Crystals of space group P-3m1: elastic constant C13 and shear modulus

Calculated quantities: elastic constant C13 and shear modulus. Set: 7 crystals of space group P-3m1. Method: SevenNet-0. Program: SevenNet.

| crystal | C13 (GPa) | shear modulus (GPa) |
|---|---|---|
| IrRu6 | 269 | 27.95 |
| Zr2MoN3 | 247 | 39.25 |
| AlGaCu2O4 | 103 | 56.79 |
| VMnSb2 | 75 | 23.34 |
| SnSiO4 | 75 | 25.89 |
| AlGaCu2Se4 | 46 | 17.59 |
| Ca2PbBr6 | 29 | 8.76 |

The largest value of elastic constant C13 is found for IrRu6, the smallest for Ca2PbBr6. The two values are 269 GPa and 29 GPa. In general, where the shear modulus is higher, the elastic constant C13 is higher too. AlGaCu2O4 and IrRu6 deviate from this tendency. AlGaCu2O4 has the higher shear modulus of the two (56.79 GPa against 27.95 GPa), yet its elastic constant C13 is lower than that of IrRu6 (103 GPa against 269 GPa).